Crystals of space group Pmc2_1 and their maximum zone-centre phonon frequency without LO shift, Debye temperature, lattice parameter a and minimum optical phonon frequency

The table lists the maximum zone-centre phonon frequency without LO shift, Debye temperature, lattice parameter a and minimum optical phonon frequency of 15 crystals of space group Pmc2_1. We calculate all values with PET-MAD-S 1.6 in UPET.

```json
[
  {"crystal": "Na2SrCdSb2", "max. phonon at Γ, no LO shift (cm⁻¹)": 196, "elastic Debye temperature (K)": 197.7, "a (Å)": 4.77, "min. optical phonon at Γ (cm⁻¹)": 48.0},
  {"crystal": "SrLi2CdSb2", "max. phonon at Γ, no LO shift (cm⁻¹)": 333, "elastic Debye temperature (K)": 215.2, "a (Å)": 4.66, "min. optical phonon at Γ (cm⁻¹)": 38.4},
  {"crystal": "ZnCdTe2", "max. phonon at Γ, no LO shift (cm⁻¹)": 179, "elastic Debye temperature (K)": 176.7, "a (Å)": 4.44, "min. optical phonon at Γ (cm⁻¹)": 29.7},
  {"crystal": "ZnCdSe2", "max. phonon at Γ, no LO shift (cm⁻¹)": 213, "elastic Debye temperature (K)": 222.6, "a (Å)": 4.14, "min. optical phonon at Γ (cm⁻¹)": 39.9},
  {"crystal": "Th2SiGe", "max. phonon at Γ, no LO shift (cm⁻¹)": 282, "elastic Debye temperature (K)": 250.8, "a (Å)": 4.13, "min. optical phonon at Γ (cm⁻¹)": 73.2},
  {"crystal": "MgZnSe2", "max. phonon at Γ, no LO shift (cm⁻¹)": 297, "elastic Debye temperature (K)": 261.3, "a (Å)": 4.10, "min. optical phonon at Γ (cm⁻¹)": 52.3},
  {"crystal": "SrCaH4", "max. phonon at Γ, no LO shift (cm⁻¹)": 1141, "elastic Debye temperature (K)": 475.1, "a (Å)": 3.73, "min. optical phonon at Γ (cm⁻¹)": 99.9},
  {"crystal": "PdPtSi2", "max. phonon at Γ, no LO shift (cm⁻¹)": 388, "elastic Debye temperature (K)": 353.9, "a (Å)": 3.48, "min. optical phonon at Γ (cm⁻¹)": 46.5},
  {"crystal": "Al2PN", "max. phonon at Γ, no LO shift (cm⁻¹)": 659, "elastic Debye temperature (K)": 694.1, "a (Å)": 3.45, "min. optical phonon at Γ (cm⁻¹)": 150.9},
  {"crystal": "ZrHfB2", "max. phonon at Γ, no LO shift (cm⁻¹)": 668, "elastic Debye temperature (K)": 530.7, "a (Å)": 3.20, "min. optical phonon at Γ (cm⁻¹)": 122.3},
  {"crystal": "HfPtSi2", "max. phonon at Γ, no LO shift (cm⁻¹)": 368, "elastic Debye temperature (K)": 305.5, "a (Å)": 3.20, "min. optical phonon at Γ (cm⁻¹)": 49.2},
  {"crystal": "ScHfB2", "max. phonon at Γ, no LO shift (cm⁻¹)": 651, "elastic Debye temperature (K)": 499.6, "a (Å)": 3.17, "min. optical phonon at Γ (cm⁻¹)": 112.4},
  {"crystal": "HfTiB2", "max. phonon at Γ, no LO shift (cm⁻¹)": 693, "elastic Debye temperature (K)": 601.1, "a (Å)": 3.13, "min. optical phonon at Γ (cm⁻¹)": 133.2},
  {"crystal": "HfVB2", "max. phonon at Γ, no LO shift (cm⁻¹)": 737, "elastic Debye temperature (K)": 641.8, "a (Å)": 3.10, "min. optical phonon at Γ (cm⁻¹)": 141.6},
  {"crystal": "ZrPdSi2", "max. phonon at Γ, no LO shift (cm⁻¹)": 344, "elastic Debye temperature (K)": 373.8, "a (Å)": 3.09, "min. optical phonon at Γ (cm⁻¹)": 29.5}
]
```

Crystals with a higher Debye temperature tend to have a higher maximum zone-centre phonon frequency without LO shift as well. Compared with SrCaH4, Al2PN goes against the trend. It has a higher Debye temperature, 694.1 K instead of 475.1 K, and still its maximum zone-centre phonon frequency without LO shift of 659 cm⁻¹ is lower than the 1141 cm⁻¹ of SrCaH4.